Crystals of two elements compared by density of states near the Fermi level, volume per atom and density

Using the unnamed code and the PBEsol method, we computed the density of states near the Fermi level, volume per atom and density for 10 crystals of two elements, and the table gathers them in one place.

| crystal | structure | DOS within 0.2 eV of the Fermi level (states/eV per atom) | volume per atom (Å³) | density (g/cm³) |
|---|---|---|---|---|
| RuW3 | Cu3Au type | 0.954 | 15.232 | 17.79 |
| ThPb2 | P4/nmm | 0.633 | 30.069 | 11.90 |
| RuMo2 | I4/mmm | 1.246 | 14.866 | 10.91 |
| Pd2Ge | P-62m | 0.219 | 14.700 | 10.75 |
| Pt2Si3 | P6_3/mmc | 0.290 | 15.798 | 9.97 |
| Ni2Cu5 | C2/m | 0.520 | 10.982 | 9.40 |
| Zr3Bi | P6_3/mmc | 1.202 | 22.200 | 9.03 |
| CrFe2 | P-3m1 | 1.001 | 10.855 | 8.35 |
| Nb2C | P-31m | 0.470 | 13.747 | 7.97 |
| Ge3Sn | Cmmm | 0.438 | 21.137 | 6.61 |

Knowing the volume per atom of a crystal here tells us little about its density. The relation behind all of this is straightforward: density is mean atomic mass divided by volume per atom. If mass is expressed in u and volume in Å³, multiplying by 1.6605 gives g/cm³. Of all the crystals in the table, ThPb2 has the largest volume per atom, at 30.069 Å³, and CrFe2 has the smallest, at 10.855 Å³.